A table of computed volume per atom and minimum direct gap for crystals of three elements

The table lists 12 crystals of three elements with their volume per atom and minimum direct gap. We calculated these values with PBE, using VASP 6.6.1. The calculations do not produce the mean atomic mass. We obtain it from the formula of each crystal.

```json
[
  {"crystal": "Cs3ICl2", "structure": "P-6m2", "mean atomic mass (u)": 99.42, "volume per atom (Å³)": 49.06, "minimum direct gap (eV)": 3.687},
  {"crystal": "Ga2PbO4", "structure": "Cc", "mean atomic mass (u)": 58.66, "volume per atom (Å³)": 15.86, "minimum direct gap (eV)": 3.542},
  {"crystal": "PbTiO3", "structure": "P4/mbm", "mean atomic mass (u)": 60.61, "volume per atom (Å³)": 12.50, "minimum direct gap (eV)": 1.646},
  {"crystal": "Ti5SnN8", "structure": "R-3m", "mean atomic mass (u)": 33.58, "volume per atom (Å³)": 11.48, "minimum direct gap (eV)": 0.859},
  {"crystal": "PtTeS", "structure": "F-43m", "mean atomic mass (u)": 118.25, "volume per atom (Å³)": 25.86, "minimum direct gap (eV)": 0.812},
  {"crystal": "Be3HgO4", "structure": "Amm2", "mean atomic mass (u)": 36.45, "volume per atom (Å³)": 10.12, "minimum direct gap (eV)": 1.222},
  {"crystal": "Cd4Te3Se", "structure": "Pmm2", "mean atomic mass (u)": 113.93, "volume per atom (Å³)": 34.54, "minimum direct gap (eV)": 0.440},
  {"crystal": "Ge3Te2S", "structure": "P-3m1", "mean atomic mass (u)": 84.19, "volume per atom (Å³)": 24.63, "minimum direct gap (eV)": 0.375},
  {"crystal": "Ca3ZnO4", "structure": "Imm2", "mean atomic mass (u)": 31.20, "volume per atom (Å³)": 15.62, "minimum direct gap (eV)": 2.135},
  {"crystal": "LiCuH2", "structure": "I-42d", "mean atomic mass (u)": 18.13, "volume per atom (Å³)": 8.61, "minimum direct gap (eV)": 2.586},
  {"crystal": "La2PbS4", "structure": "I-42d", "mean atomic mass (u)": 87.61, "volume per atom (Å³)": 24.45, "minimum direct gap (eV)": 2.264},
  {"crystal": "ScB3N4", "structure": "Cm", "mean atomic mass (u)": 16.68, "volume per atom (Å³)": 8.73, "minimum direct gap (eV)": 0.956}
]
```

The minimum direct gap reaches its maximum of 3.687 eV for Cs3ICl2. Its minimum, 0.375 eV, belongs to Ge3Te2S. We find no clear trend between the mean atomic mass and the minimum direct gap.